The table lists effective hole mass and volume per atom for 9 crystals that contain tin, calculated at the PBEsol level with the unnamed code.

| crystal | structure | hole mass (mₑ) | volume per atom (Å³) |
|---|---|---|---|
| Mg2SnSe3 | Immm | 0.2 | 22.62 |
| Si8GeSn | P1 | 0.2 | 21.46 |
| ZnSn5O6 | Cm | 0.9 | 18.26 |
| Be2SiSnP4 | I-4 | 0.3 | 17.95 |
| MoSnO5 | Pmc2_1 | 3.9 | 16.18 |
| Ba2ZrSnO6 | P4/mmm | 1.3 | 14.31 |
| MgZnSnO3 | P3m1 | 2.9 | 14.20 |
| Mg2SiSnN4 | Pc | 1.1 | 12.23 |
| SiGeSn2O8 | I-4m2 | 2.8 | 11.09 |

The volume per atom ranges from 11.09 Å³ for SiGeSn2O8 to 22.62 Å³ for Mg2SnSe3. Crystals with a larger effective hole mass mostly have a smaller volume per atom, though not without exception. Compare MoSnO5 with Mg2SiSnN4: the effective hole mass is 3.9 mₑ against 1.1 mₑ, while the volume per atom is 16.18 Å³ against 12.23 Å³, so the volume per atom of MoSnO5 is larger despite its larger effective hole mass.